# Work function and density of states near the Fermi level for a set of films that contain antimony

We calculated the work function and density of states near the Fermi level for 18 films that contain antimony and collected the results in the table below. The method was PBE, and the program was GPAW 26.7.0. As a first step, done beforehand, the crystal structures had been relaxed with PBEsol.

| crystal | crystal structure | film | work function (eV) | DOS within 0.2 eV of the Fermi level (states/eV per atom) |
|---|---|---|---|---|
| InCo2Sb(100) | C2/m | 12.1 Å | 3.99 | 0.93 |
| Zr3PbSb2(001) | – | 8 Å, Pb at the surface | 3.81 | 0.84 |
| GaNi2Sb(100) | Pmn2_1 | 7.3 Å | 4.53 | 0.74 |
| In6Sb4As5P5(11-20) | – | 10 Å, Sb at the surface | 4.63 | 0.67 |
| PtSb2(11-20) | P-3m1 | 7.9 Å | 4.56 | 0.64 |
| AuSb2(001) | Pa-3 | 6.7 Å | 4.38 | 0.63 |
| Sc2GaPd2Sb(110) | – | 9 Å, Ga at the surface | 3.49 | 0.55 |
| Sc2CdPd2Sb(110) | – | 9 Å, Cd at the surface | 3.88 | 0.54 |
| CoCuSbAs(11-20) | P3m1 | 7.6 Å | 4.42 | 0.52 |
| Ba2BiSb2(001) | Immm | 10.0 Å | 1.48 | 0.52 |
| VGe2Sb(11-20) | R3m | 5.4 Å | 4.18 | 0.49 |
| In2AuSb3(010) | Imm2 | 14.0 Å | 4.53 | 0.39 |
| AlSb(100) | I-4m2 | 21.7 Å | 4.17 | 0.35 |
| AuSn2Sb2(100) | Aea2 | 9.9 Å | 4.04 | 0.35 |
| BiSb3(11-20) | R3m | 4.4 Å | 4.08 | 0.24 |
| AlIn2Sb2N(100) | I-4m2 | 6.2 Å | 4.41 | 0.19 |
| B3SbP2(110) | – | 10 Å, Sb at the surface | 3.81 | 0.17 |
| YSb(001) | – | 12 Å, Y at the surface | 4.08 | 0.14 |

The largest work function in the table belonged to In6Sb4As5P5(11-20), with 4.63 eV, and the smallest to Ba2BiSb2(001), with 1.48 eV. Sorting the crystals by work function did not put the density of states near the Fermi level in any clear order. AuSb2(001) and AlIn2Sb2N(100) had nearly the same work function (4.38 eV and 4.41 eV), but their density of states near the Fermi level differed clearly: 0.63 states/eV per atom against 0.19 states/eV per atom.